**Table of films that contain indium with band gap, ionisation energy and electron affinity**

We calculated the band gap, ionisation energy and electron affinity of 6 films that contain indium. The method was revPBE+D3(BJ). The calculations ran in SIESTA 5.4.2. These calculations start from structures relaxed with PBE.

| crystal | crystal structure | film | band gap (eV) | ionisation energy (eV) | electron affinity (eV) |
|---|---|---|---|---|---|
| Al2In3Sb3As2(11-20) | R3m | 6.7 Å | 0.44 | 4.71 | 4.262 |
| InCuSeS(010) | Cc | 12.1 Å | 0.68 | 4.85 | 4.171 |
| In2SbP(11-20) | P3m1 | 6.7 Å | 0.81 | 4.79 | 3.989 |
| InN(10-10) | wurtzite | 6.2 Å | 0.82 | 5.02 | 4.203 |
| Ga2In3Sb4As(11-20) | R3m | 4.5 Å | 1.25 | 4.70 | 3.458 |
| InHO2(110) | Pmn2_1 | 13.6 Å | 1.38 | 6.29 | 4.907 |

As a rule, a higher ionisation energy goes with a larger electron affinity in this table. The tendency does not hold for InCuSeS(010) and Al2In3Sb3As2(11-20). The ionisation energy of InCuSeS(010) is 4.85 eV, that of Al2In3Sb3As2(11-20) is 4.71 eV. The electron affinity of InCuSeS(010) is 4.171 eV, that of Al2In3Sb3As2(11-20) is 4.262 eV, so it is smaller for InCuSeS(010).